Calculations with PBEsol+SOC in VASP 6.6.1 were carried out for 8 crystals of space group P-6m2 that contain nitrogen, and the resulting densities of states near the Fermi level are collected in the table. All structures were relaxed with PBEsol before these calculations were carried out. Unlike the other columns, the mean atomic mass is taken from the formula rather than from the calculations.

| crystal | DOS within 0.2 eV of the Fermi level (states/eV per atom) | mean atomic mass (u) |
|---|---|---|
| Nb2WCN2 | 0.3 | 68.3 |
| V3N | 1.1 | 41.7 |
| TaNbN2 | 0.2 | 75.5 |
| Fe3N | 1.2 | 45.4 |
| Mn3N | 0.7 | 44.7 |
| Nb2MoCN2 | 0.3 | 53.6 |
| Nb2VCN2 | 0.4 | 46.1 |
| Cd3N | 0.5 | 87.8 |

Of all entries, Fe3N has the highest density of states near the Fermi level, at 1.2 states/eV per atom, while TaNbN2 has the lowest density of states near the Fermi level, at 0.2 states/eV per atom. Where a crystal has a higher density of states near the Fermi level than another, its mean atomic mass is in most cases lower.

Exceptions exist, such as Cd3N compared with Nb2MoCN2. The density of states near the Fermi level of Cd3N (0.5 states/eV per atom) is higher than that of Nb2MoCN2 (0.3 states/eV per atom), but its mean atomic mass (87.8 u) is higher than 53.6 u. The mean density of states near the Fermi level is 0.3 states/eV per atom for the 4 crystals that contain niobium and 0.9 states/eV per atom for all others in the table.